Calculated values only: volume per atom and longitudinal speed of sound of 16 crystals of 5 elements, obtained with MACE 0.3.16 at the MACE-MPA-0 level.

| crystal | volume per atom (Å³) | longitudinal speed of sound (km/s) |
|---|---|---|
| Hf3Si2Ge2SnO16 (Pmm2) | 10.67 | 7.092 |
| TaNb2VC2N2 (Pm) | 10.76 | 7.160 |
| Ta3Nb4VC6N2 (Cm) | 11.31 | 6.451 |
| MgCdGeSnO6 (R3) | 11.32 | 6.702 |
| Li2GeSnN2O2 (Pc) | 12.50 | 5.472 |
| Zn2Cd2GeSnO8 (Pmm2) | 12.81 | 5.587 |
| Sr3ZrTiRuO9 (P3m1) | 13.19 | 6.794 |
| NiPdIr2SiGe3 (Pm) | 15.12 | 4.632 |
| Mg3Si2GeP3N3 (P31m) | 15.81 | 7.222 |
| SiGeSnPb2C3 (Pmm2) | 18.64 | 4.214 |
| Sc3Zr2HfFeTe2 (Pm) | 21.50 | 4.259 |
| CdCu2GeSe2S2 (C2) | 22.10 | 4.186 |
| Al2Ga4SbAs2P3 (Cm) | 23.16 | 5.417 |
| NaLiNbSbS6 (R3) | 24.57 | 3.689 |
| Na2SnBiAsS6 (P3) | 24.65 | 3.182 |
| Ga2In4Sb2AsP3 (Cm) | 27.89 | 4.171 |

- At 27.89 Å³, the volume per atom of Ga2In4Sb2AsP3 is the largest in the set, while Hf3Si2Ge2SnO16 sits at the bottom with 10.67 Å³.
- Broadly, where the longitudinal speed of sound is higher, the volume per atom is smaller.
- Compare Mg3Si2GeP3N3 with Ta3Nb4VC6N2. The longitudinal speed of sound of Mg3Si2GeP3N3 is 7.222 km/s, that of Ta3Nb4VC6N2 6.451 km/s, and yet the volume per atom of Mg3Si2GeP3N3 (15.81 Å³) is larger than that of Ta3Nb4VC6N2 (11.31 Å³).
- Li2GeSnN2O2 and Al2Ga4SbAs2P3 have nearly the same longitudinal speed of sound (5.472 km/s and 5.417 km/s) but clearly different volumes per atom: 12.50 Å³ and 23.16 Å³.